### Mean nearest-neighbour distances for a set of crystals of space group Cm that contain germanium

The table below lists the mean nearest-neighbour distances of 12 crystals of space group Cm that contain germanium, as calculated with PET-OMAD-S in UPET. No calculation is needed for the mean atomic mass, which is determined by the formula of each crystal.

```
crystal     mean nearest-neighbour distance (Å)  mean atomic mass (u)
LiSiGeN3                                 1.7976                  24.9
Si10GeSn                                 2.3691                  39.3
Ni8Si7Ge                                 2.2728                  46.2
ZrSi2Ge2C                                2.1012                  50.8
GeSnSb4S8                                2.5198                  66.8
HfGeSn2N4                                1.9775                  68.1
TiW2Si3Ge3                               2.6181                  79.7
TiTaSiGe                                 2.6004                  82.4
Ge9Pb                                    2.4809                  86.1
GeSnSb4Se8                               2.6514                  93.6
GeSnSb4Te8                               2.8722                 121.4
Ge2Bi2Te5                                2.8703                 133.5
```

A tendency can be seen in the table: where the mean atomic mass is higher, the mean nearest-neighbour distance is usually larger too. An exception to this is found in HfGeSn2N4 and Si10GeSn. The mean atomic mass of HfGeSn2N4 is higher (68.1 u against 39.3 u), yet its mean nearest-neighbour distance is smaller, at 1.9775 Å compared with 2.3691 Å. The same is observed for Ge9Pb relative to TiW2Si3Ge3: with 86.1 u against 79.7 u, the mean atomic mass of Ge9Pb is higher, and yet its mean nearest-neighbour distance is smaller, at 2.4809 Å compared with 2.6181 Å. With mean atomic mass values of 66.8 u and 68.1 u, GeSnSb4S8 and HfGeSn2N4 are nearly matched, but the mean nearest-neighbour distance of GeSnSb4S8 (2.5198 Å) differs clearly from that of HfGeSn2N4 (1.9775 Å).